### Calculated mean nearest-neighbour distance and surface energy of films with (11-20) faces

The table below gives the mean nearest-neighbour distance and surface energy of 17 films with (11-20) faces. All values come from MACE-MPA-0 calculations carried out in MACE 0.3.16.

| crystal | crystal structure | film | mean nearest-neighbour distance (Å) | surface energy (J/m²) |
|---|---|---|---|---|
| SnGeSiC(11-20) | P3m1 | 7.5 Å | 2.052 | 0.9 |
| SrMn2P2(11-20) | P-3m1 | 3.8 Å | 2.419 | 1.0 |
| Re(11-20) | hcp | 8.3 Å | 2.541 | 3.2 |
| AlCoAg(11-20) | P3m1 | 4.2 Å | 2.440 | 1.2 |
| Ga2InB2Sb5(11-20) | R3m | 6.1 Å | 2.361 | 0.2 |
| AlInSbAs(11-20) | R3m | 8.6 Å | 2.584 | 0.3 |
| CoPtO2(11-20) | R-3m | 8.6 Å | 1.950 | 1.0 |
| ZrAs(11-20) | P6_3/mmc | 5.7 Å | 2.637 | 1.4 |
| Al5In2(11-20) | R-3m | 7.7 Å | 2.802 | 0.5 |
| Ni2SbAs(11-20) | P-6m2 | 9.4 Å | 2.435 | 0.9 |
| RhRu(11-20) | R-3m | 6.7 Å | 2.623 | 2.6 |
| CuPt(11-20) | R-3m | 4.1 Å | 2.594 | 1.9 |
| Al2SbP(11-20) | R3m | 16.6 Å | 2.434 | 0.5 |
| In5AsP4(11-20) | R3m | 6.4 Å | 2.552 | 0.5 |
| HfWN2(11-20) | P-6m2 | 7.4 Å | 2.100 | 1.2 |
| Cu2Pt(11-20) | P-3m1 | 6.7 Å | 2.517 | 1.7 |
| CrMo3N4(11-20) | P-6m2 | 5.6 Å | 2.003 | 1.9 |

Knowing the mean nearest-neighbour distance of a crystal in this table tells little about its surface energy. Consider Re(11-20) and Cu2Pt(11-20). Their mean nearest-neighbour distance nearly coincides at 2.541 Å and 2.517 Å, while the surface energy takes the distinct values 3.2 J/m² and 1.7 J/m².